### Crystals of three elements and their calculated minimum direct gap and volume per atom

The table below gives minimum direct gap and volume per atom for 12 crystals of three elements. All values were obtained from PBE calculations carried out in Quantum ESPRESSO.

| crystal | structure | minimum direct gap (eV) | volume per atom (Å³) |
|---|---|---|---|
| Li2ZrO3 | C2/c | 3.92 | 10.4 |
| In2Ge2O7 | Fd-3m | 1.21 | 10.9 |
| Y2Ge2O7 | Fd-3m | 3.24 | 11.4 |
| HfTi3O8 | C222 | 2.27 | 12.3 |
| La3ReO8 | Cmcm | 2.05 | 14.3 |
| HfSO | P2_13 | 3.59 | 15.4 |
| Ga2PCl | Pmn2_1 | 0.57 | 21.1 |
| Al5AsP4 | Imm2 | 1.45 | 21.4 |
| Ti3GeO8 | C2 | 3.56 | 23.8 |
| Sr2BrN | R-3m | 2.00 | 25.0 |
| Rb2PtC2 | P-3m1 | 1.08 | 27.1 |
| Cs2IBr | P4/mmm | 3.75 | 46.4 |

The data give no clear sign that the minimum direct gap depends on the volume per atom. Of all entries, Cs2IBr shows the largest volume per atom and Li2ZrO3 the smallest, at 46.4 Å³ and 10.4 Å³ respectively. Averaged over the 7 crystals that contain oxygen, the volume per atom is 14.1 Å³. For the remaining crystals, the average is 28.2 Å³.

It is known that PBE usually gives slightly too large volumes and, as a result, slightly too low densities.